### Screening results: volume per atom and density for crystals that contain niobium

This table brings together the volume per atom and density of 10 crystals that contain niobium. The numbers come from calculations with PBE+D3(BJ) in the unnamed plane-wave code.

| crystal | volume per atom (Å³) | density (g/cm³) |
|---|---|---|
| Nb4Te3S5 (Cm) | 21.2 | 5.96 |
| NbW3S8 (Pmm2) | 17.7 | 7.06 |
| NbMo3Se2S6 (Pm) | 18.2 | 5.57 |
| NbSeS (Pm) | 19.8 | 5.69 |
| NbS2 (R3m) | 18.6 | 4.68 |
| HfNb2SnS8 (P3m1) | 20.2 | 5.06 |
| NbCl4 (C2/m) | 24.7 | 3.15 |
| ZrHf2Nb2S10 (Cm) | 20.2 | 5.24 |
| NbW3S8 (P6_3/mmc) | 17.6 | 7.07 |
| NbWS4 (P-3m1) | 18.0 | 6.22 |

Among these crystals, NbCl4 has the largest volume per atom, at 24.7 Å³, while NbW3S8 (P6_3/mmc) has the smallest volume per atom, at 17.6 Å³. Crystals with a larger volume per atom mostly have a lower density, though the trend is not strict. Compare Nb4Te3S5 with NbS2: the volume per atom is larger for Nb4Te3S5 (21.2 Å³ against 18.6 Å³), while the density is higher (5.96 g/cm³ against 4.68 g/cm³). Although the atoms of Nb4Te3S5 take up more room than those of NbS2, Nb4Te3S5 is denser. This comes down to mass: the mean atomic mass is 76.2 u for Nb4Te3S5 and 52.3 u for NbS2.